## Density of states near the Fermi level and Fermi velocity of crystals that contain scandium

I calculated density of states near the Fermi level and Fermi velocity for 8 crystals that contain scandium with PBE, using Quantum ESPRESSO 7.5. The results are collected in the table below. The column with the mean atomic mass comes from the formulas, not from the calculations.

| crystal | structure | DOS within 0.2 eV of the Fermi level (states/eV per atom) | mean Fermi velocity (×10⁵ m/s) | mean atomic mass (u) |
|---|---|---|---|---|
| LuScBiSb | R3m | 0.18 | 6.6 | 137.7 |
| ScAgSe2 | P4/mmm | 0.34 | 5.0 | 77.7 |
| BaScSiGe | Amm2 | 0.78 | 2.7 | 70.8 |
| LaSc3 | Fm-3m | 1.64 | 2.3 | 68.4 |
| ScNbNi2 | Pm | 0.79 | 1.9 | 63.8 |
| ScTaH2 | Pmmm | 0.38 | 3.4 | 57.0 |
| ScS | rock salt | 0.55 | 7.1 | 38.5 |
| ScVC2 | R-3m | 0.22 | 4.1 | 30.0 |

As a rule, the Fermi velocity is lower where the density of states near the Fermi level is higher, though not in every case. This does not hold for ScS and ScVC2. Although ScS has the higher density of states near the Fermi level (0.55 states/eV per atom against 0.22 states/eV per atom), its Fermi velocity of 7.1 ×10⁵ m/s is higher than that of ScVC2, 4.1 ×10⁵ m/s. Of all the crystals, LaSc3 has the highest density of states near the Fermi level, at 1.64 states/eV per atom, and LuScBiSb has the lowest, at 0.18 states/eV per atom.